**Hydrogen interstitials in crystals that contain nitrogen: maximum shift of a host atom and defect formation energy**

Calculations with PET-MAD-S 1.6 in UPET provided the maximum shift of a host atom and defect formation energy for the 19 hydrogen interstitials in crystals that contain nitrogen in the following table.

| crystal | crystal structure | defect | max. shift of a host atom (Å) | defect formation energy (eV) |
|---|---|---|---|---|
| Hf4InN3 | P6_3/mmc | H interstitial, cell of 49 atoms | 0.128 | -0.1 |
| Ga2PN | R3m | H interstitial, cell of 29 atoms | 0.728 | 0.2 |
| Ta2NbN3 | Pmc2_1 | H interstitial, cell of 25 atoms | 0.039 | 0.3 |
| Ta3CN2 | P-6m2 | H interstitial, cell of 25 atoms | 0.040 | 0.4 |
| HfTaN2 | P-6m2 | H interstitial, cell of 37 atoms | 0.044 | 0.6 |
| SrN2 | I4/mmm | H interstitial, cell of 25 atoms | 0.157 | 0.6 |
| CaN2 | I4/mmm | H interstitial, cell of 25 atoms | 0.180 | 0.7 |
| B2PN | R3m | H interstitial, cell of 29 atoms | 0.619 | 0.8 |
| Al3PN2 | P3m1 | H interstitial, cell of 25 atoms | 0.173 | 0.9 |
| ZrNb3C2N2 | P3m1 | H interstitial, cell of 33 atoms | 0.027 | 0.9 |
| TaNbN2 | P-6m2 | H interstitial, cell of 37 atoms | 0.063 | 1.1 |
| Sc2AlN3 | C2/m | H interstitial, cell of 37 atoms | 0.299 | 1.1 |
| TaN | WC type | H interstitial, cell of 37 atoms | 0.072 | 1.1 |
| TaWN2 | Pmm2 | H interstitial, cell of 33 atoms | 0.106 | 1.2 |
| TaW2N3 | P-6m2 | H interstitial, cell of 25 atoms | 0.079 | 1.3 |
| Hf4CN3 | Pm-3m | H interstitial, cell of 33 atoms | 0.118 | 1.3 |
| HfTi2CN2 | I4/mmm | H interstitial, cell of 31 atoms | 0.157 | 1.6 |
| HfTiN2 | P4/mmm | H interstitial, cell of 33 atoms | 0.168 | 1.6 |
| HfTi4N5 | R-3m | H interstitial, cell of 41 atoms | 0.119 | 1.7 |

The maximum shift of a host atom ranges from 0.027 Å for the H interstitial in ZrNb3C2N2 to 0.728 Å for the H interstitial in Ga2PN. Between defect formation energy and maximum shift of a host atom, the table shows no evident trend. A mean maximum shift of a host atom of 0.507 Å holds for the 3 crystals that contain phosphorus, against 0.112 Å for all others. The defects are neutral, and their energies are for atoms exchanged with the pure elements.